## Maximum zone-centre phonon frequency without LO shift and lattice parameter a: results for crystals of the CsCl type

For 9 crystals of the CsCl type, we calculated maximum zone-centre phonon frequency without LO shift and lattice parameter a with EAM in LAMMPS. The results are in the table.

```
crystal	max. phonon at Γ, no LO shift (cm⁻¹)	a (Å)
AlAg	200.0	3.30
AuW	139.9	3.24
TiW	251.4	3.21
AgW	192.7	3.21
TaCu	215.0	3.08
CuW	232.1	3.04
CoPt	224.7	2.92
NiCu	236.0	2.89
CoCu	260.4	2.86
```

- In most cases, the crystal with the larger lattice parameter a has the lower maximum zone-centre phonon frequency without LO shift.
- The trend fails for TiW and CoPt. TiW has the larger lattice parameter a of the two, 3.21 Å against 2.92 Å. Still, its maximum zone-centre phonon frequency without LO shift is higher, at 251.4 cm⁻¹ against 224.7 cm⁻¹.
- AlAg has the largest lattice parameter a, at 3.30 Å. CoCu has the smallest lattice parameter a, at 2.86 Å.
- Of the crystals, 4 contain copper. Their mean lattice parameter a is 2.97 Å, against 3.18 Å for the others.